**Calculated minimum optical phonon frequency, formation energy and volume per atom of crystals that contain antimony**

The table below lists the minimum optical phonon frequency, formation energy and volume per atom of 7 crystals that contain antimony, calculated with PBE in the unnamed code.

| crystal | min. optical phonon at Γ (cm⁻¹) | formation energy (eV/atom) | volume per atom (Å³) |
|---|---|---|---|
| Al2GaBiSb4 (P-4m2) | 26.07 | −0.022 | 33.4 |
| GaSbTeS2 (Imm2) | −137.39 | −0.190 | 32.3 |
| GaAlSb2 (C2/m) | 36.44 | 0.031 | 23.9 |
| Al2B2Sb3As (R3m) | 41.54 | 0.306 | 22.8 |
| LiSbS3 (R3c) | 90.78 | −0.356 | 20.7 |
| Ba2LaSbO6 (R-3) | 35.10 | −2.590 | 16.5 |
| CaSb2O6 (P-31m) | 134.15 | −1.846 | 13.9 |

Of all entries, CaSb2O6 shows the highest minimum optical phonon frequency, 134.15 cm⁻¹, and GaSbTeS2 the lowest, −137.39 cm⁻¹. For most of the crystals, a higher minimum optical phonon frequency goes together with a smaller volume per atom. An exception is Al2B2Sb3As: its minimum optical phonon frequency (41.54 cm⁻¹) is higher than that of Ba2LaSbO6 (35.10 cm⁻¹), yet its volume per atom (22.8 Å³) is larger than that of Ba2LaSbO6 (16.5 Å³). Separating the 3 crystals that contain gallium from the others gives mean values of the minimum optical phonon frequency of −24.96 cm⁻¹ and 75.39 cm⁻¹, respectively. As is customary, an imaginary phonon frequency is given in the table as a negative value, which signals that the structure is not stable in its present form.